Below are the minimum direct gap and ionisation energy of 9 films that contain gallium. Every value was computed with optB88-vdW using CP2K. The crystal structures were relaxed beforehand with PBE.

```
crystal             crystal structure    film  minimum direct gap (eV)  ionisation energy (eV)
VGaC2(10-10)                   P6_3mc  14.3 Å                     0.18                   4.091
GaAs(110)                 zinc blende  16.3 Å                     0.56                   5.022
AlGa4As5(11-20)                   R3m   6.1 Å                     0.65                   5.089
AlGaIn2N4(11-20)                 P3m1   8.4 Å                     0.73                   5.593
K3GaP2(110)                      C2/c  14.6 Å                     1.06                   3.554
Al3Ga2SbAs4(11-20)                R3m   8.2 Å                     1.38                   5.204
Al4GaSbAs4(11-20)                 R3m   8.3 Å                     1.40                   5.171
AlGaB2N4(11-20)                  P3m1   7.2 Å                     2.07                   5.376
Ga2PN(11-20)                      R3m   3.6 Å                     2.44                   5.881
```

The ionisation energy and the minimum direct gap go roughly together in this table, in that a higher ionisation energy usually comes with a larger minimum direct gap. This does not hold for AlGaIn2N4(11-20) and Al4GaSbAs4(11-20). The ionisation energy of AlGaIn2N4(11-20) is higher (5.593 eV against 5.171 eV), but its minimum direct gap of 0.73 eV is smaller than the 1.40 eV of Al4GaSbAs4(11-20). The minimum direct gap is largest for Ga2PN(11-20) and smallest for VGaC2(10-10), at 2.44 eV and 0.18 eV respectively.